### Fermi velocity and volume per atom of crystals of four elements

The Fermi velocity and volume per atom of 8 crystals of four elements are given in the table. All of them were obtained from calculations with PBEsol in GPAW 26.7.0.

```json
[
  {"crystal": "AgAsPI", "structure": "Pmm2", "mean Fermi velocity (×10⁵ m/s)": 7.023, "volume per atom (Å³)": 22.972},
  {"crystal": "MnMoAsP", "structure": "P3m1", "mean Fermi velocity (×10⁵ m/s)": 3.269, "volume per atom (Å³)": 14.046},
  {"crystal": "TiVMnCo", "structure": "P4mm", "mean Fermi velocity (×10⁵ m/s)": 2.302, "volume per atom (Å³)": 12.111},
  {"crystal": "ZrTiSiGe", "structure": "Pmm2", "mean Fermi velocity (×10⁵ m/s)": 3.694, "volume per atom (Å³)": 16.686},
  {"crystal": "RuPbAsP", "structure": "P3m1", "mean Fermi velocity (×10⁵ m/s)": 5.212, "volume per atom (Å³)": 22.959},
  {"crystal": "AlCoNiCu", "structure": "I-4m2", "mean Fermi velocity (×10⁵ m/s)": 1.834, "volume per atom (Å³)": 11.282},
  {"crystal": "InNiCuAg", "structure": "Pmmm", "mean Fermi velocity (×10⁵ m/s)": 6.316, "volume per atom (Å³)": 14.504},
  {"crystal": "PdPtPbSb", "structure": "P3m1", "mean Fermi velocity (×10⁵ m/s)": 7.522, "volume per atom (Å³)": 20.895}
]
```

The volume per atom ranges from 11.282 Å³ for AlCoNiCu up to 22.972 Å³ for AgAsPI. On the whole, the Fermi velocity goes up with the volume per atom: where the volume per atom is larger, the Fermi velocity is mostly higher too. The tendency does not hold for AgAsPI and PdPtPbSb. Although AgAsPI has a larger volume per atom (22.972 Å³ against 20.895 Å³), its Fermi velocity (7.023 ×10⁵ m/s) is lower than that of PdPtPbSb (7.522 ×10⁵ m/s). Averaged over the 3 crystals that contain phosphorus, the volume per atom is 19.992 Å³. For the remaining crystals the mean is 15.096 Å³.